## A table of net spin moment per atom and band gap on the k-point mesh for crystals that contain lithium

We report the net spin moment per atom and band gap on the k-point mesh of 11 crystals that contain lithium, calculated at the r2SCAN level with VASP. Geometry relaxation had been carried out with PBE+U before these calculations. A gap below 0.1 eV counts as zero. The mean atomic mass is not a calculated result but follows from the formula.

```
crystal     structure  net moment per atom (μB)  mean atomic mass (u)  gap on the k-point mesh (eV)
LiMnAg2O3    P4_2/mnm                      0.00                  46.5                           0.5
LiVHgF6         P-31c                      0.22                  41.4                           0.7
LiYCo2F8         I422                      0.00                  30.5                           2.5
Li3CdFe4O8       C2/m                      0.57                  30.3                           0.0
SrLi2CrO4      P3_121                      0.25                  27.2                           1.7
LiMnCrF6       P4_2nm                      0.89                  25.3                           2.1
Li2ZnCoF7        Imma                      0.00                  24.7                           0.9
Li4MnNi3O8       R-3m                      0.44                  24.2                           0.0
Li2CoOF3         C2/m                      0.00                  20.8                           0.9
Li6V2NiF18       C2/m                      0.10                  20.2                           0.0
Li3CoP2O8      P2_1/m                      0.00                  19.3                           1.1
```

Within this table, net spin moment per atom gives little indication of band gap on the k-point mesh.

These results do not establish that every crystal listed can be made, and some are known only from calculations.